# Calculated Young's modulus, transverse speed of sound and longitudinal speed of sound for crystals of four elements

Below are the Young's modulus, transverse speed of sound and longitudinal speed of sound for 20 crystals of four elements. All values were calculated with PBEsol using GPAW 26.7.0.

| crystal | Young's modulus (GPa) | transverse speed of sound (km/s) | longitudinal speed of sound (km/s) |
|---|---|---|---|
| TaNb2VN4 (Pmm2) | 581 | 4.96 | 8.2 |
| WMoSiGe3 (Amm2) | 377 | 3.99 | 6.4 |
| Si3Ge3SnC (Cm) | 144 | 3.54 | 6.1 |
| Li4Zn4AsP3 (P-43m) | 124 | 3.58 | 5.8 |
| Be2SiGeAs4 (I-4) | 134 | 3.50 | 5.8 |
| Li2Zn2AsP (P-4m2) | 117 | 3.37 | 5.5 |
| Ca4SbAsO (I4mm) | 92 | 3.17 | 5.3 |
| Hf4Ni4GeSn3 (P-43m) | 215 | 2.84 | 4.9 |
| MgCdSi2As4 (I-4) | 77 | 2.61 | 4.9 |
| Al2In2BiP3 (Amm2) | 77 | 2.50 | 4.6 |
| BaNaVF6 (P312) | 49 | 2.24 | 4.5 |
| ScZrTaV (Pmm2) | 106 | 2.18 | 4.5 |
| SrCaW2O8 (I-4) | 86 | 2.28 | 4.4 |
| Mg2CdTe2Se (P3m1) | 37 | 1.75 | 3.7 |
| ZnCd3Te3S (Amm2) | 42 | 1.66 | 3.4 |
| SnPb3Te3Se (P4/mmm) | 71 | 1.88 | 3.3 |
| MgHgPb2As4 (I-4) | 47 | 1.63 | 3.3 |
| ZnCdHgTe3 (Imm2) | 45 | 1.60 | 3.2 |
| InCdBiTe (R3m) | 40 | 1.52 | 3.0 |
| KLiCdTe2 (I-4m2) | 22 | 1.34 | 2.7 |

At the top of the range of Young's modulus is TaNb2VN4 with 581 GPa. At the bottom is KLiCdTe2 with 22 GPa. On the whole, the transverse speed of sound is higher where the Young's modulus is higher. Against this tendency, ScZrTaV has a higher Young's modulus than MgCdSi2As4 (106 GPa against 77 GPa) and still a lower transverse speed of sound (2.18 km/s against 2.61 km/s). Likewise, Hf4Ni4GeSn3 does not fit the pattern when set beside Li4Zn4AsP3. Its Young's modulus is higher (215 GPa against 124 GPa), yet the transverse speed of sound of Hf4Ni4GeSn3 is lower than that of Li4Zn4AsP3, 2.84 km/s against 3.58 km/s. For the 3 crystals that contain vanadium, the Young's modulus averages 245 GPa. The other crystals average 103 GPa.